Calculations with VASP 6.6.1 at the r2SCAN level have now been completed for 20 crystals that contain vanadium, and the table gives their density and mean nearest-neighbour distance. The column of mean atomic masses follows from each formula and needs no calculation.

```
crystal	mean atomic mass (u)	density (g/cm³)	mean nearest-neighbour distance (Å)
VPt3 (Cu3Au type)	159.0	17.79	2.758
V3Ag (Cu3Au type)	65.2	7.56	2.725
V4Pd5Pt3 (C2)	110.1	12.82	2.661
VIrRuGe (P4mm)	104.2	12.58	2.591
VMoSi3Ge (Amm2)	50.6	6.25	2.576
TaVSi2 (Pmmm)	72.0	8.40	2.540
HfTi2VSi8 (C222)	45.8	5.40	2.512
Hf2V2Si3Ge (Pm)	77.0	8.31	2.498
TiTaV2Si8 (C222)	46.3	5.73	2.491
ZrV3Si2Ge2 (Pm)	55.7	6.19	2.489
V10Si3Ge3 (P-62m)	50.7	6.25	2.440
Ta3Nb3V2N8 (P3m1)	64.7	10.41	2.180
TaV4WC6 (P-6)	53.4	8.98	2.139
Nb4V2C3 (P-3m1)	56.6	7.12	2.139
Hf2Ti2VN5 (C2/m)	57.4	9.24	2.085
K2TaVO6 (P4/mmm)	40.6	5.66	2.079
V2SiS2N2 (P-6m2)	31.7	4.57	2.073
V5CN4 (R-3m)	32.3	6.15	2.043
Li3VO4 (I-42m)	17.0	2.68	1.811
VPO5 (C2/c)	23.1	3.44	1.604
```

At 2.758 Å, the mean nearest-neighbour distance of VPt3 is the largest in the set, while VPO5 comes lowest with 1.604 Å. Where the mean nearest-neighbour distance is larger, the mean atomic mass is usually higher too. The trend does not hold for HfTi2VSi8 and Hf2Ti2VN5. Although HfTi2VSi8 has the larger mean nearest-neighbour distance (2.512 Å against 2.085 Å), its mean atomic mass is lower: 45.8 u against 57.4 u. VMoSi3Ge and Ta3Nb3V2N8 also go against the tendency. Although the mean nearest-neighbour distance of VMoSi3Ge is larger (2.576 Å against 2.180 Å), its mean atomic mass of 50.6 u is lower than the 64.7 u found for Ta3Nb3V2N8. Although VPt3 and V3Ag have nearly the same mean nearest-neighbour distance (2.758 Å and 2.725 Å), their mean atomic masses differ clearly, at 159.0 u and 65.2 u.